The table below lists surface energy and mean nearest-neighbour distance for 10 films that contain sulfur. These are calculated values, obtained with Stillinger-Weber using LAMMPS.

```
crystal,crystal structure,film,surface energy (J/m²),mean nearest-neighbour distance (Å)
Hg3SeS2(010),Cm,6.3 Å,0.60,2.55
Cd2SeS(100),Pmn2_1,8.6 Å,0.84,2.55
Cd3SeS2(110),Cmc2_1,18.8 Å,0.86,2.54
CdS(110),zinc blende,8.4 Å,0.92,2.53
ZnHg2SeS2(11-20),P3m1,10.4 Å,0.68,2.47
ZnCd2SeS2(100),I-4m2,8.1 Å,0.92,2.45
Zn3TeSeS(11-20),P3m1,8.2 Å,0.84,2.44
Zn3Cd2SeS4(11-20),R3m,7.9 Å,0.99,2.41
Zn2SeS(11-20),P3m1,9.7 Å,1.04,2.38
ZnS(10-10),P6_3mc,10.0 Å,1.03,2.34
```

On the whole, the mean nearest-neighbour distance goes down as the surface energy goes up: where the surface energy is higher, the mean nearest-neighbour distance is usually smaller. An example that does not fit is CdS(110) against Zn3TeSeS(11-20): 0.92 J/m² against 0.84 J/m² in surface energy, but 2.53 Å against 2.44 Å in mean nearest-neighbour distance, so the mean nearest-neighbour distance of CdS(110) is larger.